**Table of density of states near the Fermi level, maximum shift of a host atom and outward shift of the neighbours for nickel vacancies in crystals that contain nickel**

Here I have collected density of states near the Fermi level, maximum shift of a host atom and outward shift of the neighbours for 8 nickel vacancies in crystals that contain nickel. All values were calculated with PBEsol, using the unnamed code.

\begin{tabular}{lrrrrr}
\hline
crystal & crystal structure & defect & DOS within 0.4 eV of the Fermi level (states/eV per atom) & max. shift of a host atom (Å) & mean outward shift of neighbours (Å) \\
\hline
Al3Ni & Cmmm & Ni vacancy, cell of 47 atoms & 0.41 & 0.104 & 0.043 \\
Ni2Cu7 & P-31m & Ni vacancy, cell of 26 atoms & 0.55 & 0.038 & -0.015 \\
CoNi9Pd2 & P4/mmm & Ni vacancy (site 2 of 4), cell of 47 atoms & 1.41 & 0.103 & -0.022 \\
NiPdSi2 & Pmn2\_1 & Ni vacancy, cell of 31 atoms & 0.29 & 0.128 & -0.029 \\
AlNi & CsCl type & Ni vacancy, cell of 31 atoms & 0.43 & 0.046 & -0.046 \\
Ni2AsP & C2/m & Ni vacancy (next to 2 As, 2 Ni and 4 P), cell of 31 atoms & 0.49 & 0.265 & -0.060 \\
CoNiSi4 & C2/m & Ni vacancy, cell of 35 atoms & 0.21 & 0.123 & -0.090 \\
NiPd2RuGe2 & P-4m2 & Ni vacancy, cell of 23 atoms & 0.53 & 0.345 & -0.138 \\
\hline
\end{tabular}

In most pairs of crystals, the one with the larger outward shift of the neighbours has the smaller maximum shift of a host atom. For the Ni vacancy in Al3Ni and the Ni vacancy in AlNi the order is different: the Ni vacancy in Al3Ni has the larger outward shift of the neighbours (0.043 Å versus -0.046 Å), while its maximum shift of a host atom (0.104 Å) is larger than that of the Ni vacancy in AlNi (0.046 Å). The Ni vacancy in Al3Ni has the largest outward shift of the neighbours here, at 0.043 Å, and the Ni vacancy in NiPd2RuGe2 the smallest, at -0.138 Å.